Using CP2K and the PBEsol method, we computed the lattice parameter c and band gap for 7 crystals of space group R-3m that contain iodine, and the table gathers them in one place. Unlike the other columns, the mean atomic mass requires no calculation of the crystal. The formula alone fixes it.

\begin{tabular}{lrrr}
\hline
crystal & mean atomic mass (u) & c (Å) & band gap (eV) \\
\hline
Cu2ICl & 72.4 & 17.881 & 0.0 \\
Au2ICl & 139.1 & 18.492 & 0.0 \\
Mg2PI & 51.6 & 20.586 & 0.5 \\
Ba2PI & 108.1 & 24.886 & 1.5 \\
Sr2AsI & 94.3 & 23.351 & 1.6 \\
Sr2IN & 79.0 & 23.084 & 1.9 \\
Sr2PI & 83.3 & 23.315 & 2.0 \\
\hline
\end{tabular}

Crystals with a larger band gap tend to have a larger lattice parameter c as well. The tendency does not hold everywhere. Compared with Ba2PI, Sr2IN has a larger band gap (1.9 eV against 1.5 eV) but a smaller lattice parameter c (23.084 Å against 24.886 Å). If we separate the 3 crystals that contain strontium from the rest, the mean lattice parameter c comes to 23.250 Å for that group and 20.461 Å for the others. As a rule, PBEsol underestimates band gaps compared with measurement.